Table of density and density of states near the Fermi level for crystals that contain chlorine

This table gives density and density of states near the Fermi level for 15 crystals that contain chlorine, all values calculated with PBEsol in the unnamed plane-wave code.

| crystal | density (g/cm³) | DOS within 0.2 eV of the Fermi level (states/eV per atom) |
|---|---|---|
| Li2AsCl (P-6m2) | 2.8 | 0.1 |
| Cu2ClF (P4/mmm) | 5.6 | 0.1 |
| Cd2BiCl (R3m) | 5.7 | 0.2 |
| Bi2I2NCl (P-4m2) | 7.1 | 0.3 |
| Au2AsCl (R3m) | 9.2 | 0.3 |
| Au2BiCl (R3m) | 10.2 | 0.3 |
| GeSbCl (P3m1) | 4.9 | 0.3 |
| Rb2SbCl6 (Fm-3m) | 3.2 | 0.4 |
| Al2PCl (R-3m) | 2.6 | 0.4 |
| Li2FeCl4 (Cmmm) | 2.7 | 0.6 |
| CsCuBrCl2 (Cmcm) | 4.3 | 0.7 |
| PrBi2ClO4 (P4/mmm) | 8.1 | 1.1 |
| Rb2WCl6 (Fm-3m) | 3.9 | 1.2 |
| HfCl2 (fluorite) | 7.2 | 1.3 |
| ZrCl2 (fluorite) | 4.5 | 1.7 |

Here density of states near the Fermi level gives no clear indication of density.